**A table of net spin moments per atom for crystals that contain niobium**

The following table gives calculated values for the net spin moments per atom of 10 crystals that contain niobium. The calculations were carried out in VASP with PBEsol. It should be mentioned that the crystal structures were taken from an earlier relaxation with PBE. Only the mean atomic mass is not a calculated quantity here, as it follows from the formula.

| crystal | structure | net moment per atom (μB) | mean atomic mass (u) |
|---|---|---|---|
| Nb5Mn5Si6 | P31m | 0.568 | 56.7 |
| NbMnP | Pnma | 0.344 | 59.6 |
| NbV2WO8 | Pmmm | 0.301 | 42.2 |
| TaNbV2O8 | Pmmm | 0.284 | 42.0 |
| TiNbV2O8 | Cmm2 | 0.250 | 30.9 |
| Ti2Nb3CrN6 | Cm | 0.155 | 42.5 |
| NbMoO5 | Amm2 | 0.085 | 38.4 |
| Zr2NbMo3N6 | P3m1 | 0.040 | 53.9 |
| Nb4VN5 | C2/m | 0.000 | 49.3 |
| Ti2Nb3VN6 | Cm | 0.000 | 42.5 |

Knowing the mean atomic mass of a crystal in this table does not allow a reliable guess at its net spin moment per atom.